This table gives calculated values of density and Poisson's ratio for 6 crystals that contain silicon. The calculations were done with r2SCAN+SOC in the unnamed code. Only the mean atomic mass column was not calculated in this way: it is taken from the formula.

| crystal | structure | density (g/cm³) | Poisson's ratio | mean atomic mass (u) |
|---|---|---|---|---|
| RuSi | CsCl type | 8.675 | 0.3088 | 65 |
| PdRuSi2 | P4/mmm | 8.305 | 0.3848 | 66 |
| PdMoSi2 | P4/mmm | 7.720 | 0.4374 | 65 |
| Si4Sn | C2/m | 3.387 | 0.2220 | 46 |
| Si4Ge | C2/m | 2.979 | 0.2087 | 37 |
| TiSiO4 | C2 | 2.213 | 0.0763 | 23 |

The Poisson's ratio ranges from 0.0763 for TiSiO4 up to 0.4374 for PdMoSi2. Broadly speaking, where the mean atomic mass is higher, the Poisson's ratio is higher as well. Compare PdRuSi2 with PdMoSi2. Although PdRuSi2 has the higher mean atomic mass of the two (66 u and 65 u), its Poisson's ratio of 0.3848 is lower than the 0.4374 of PdMoSi2.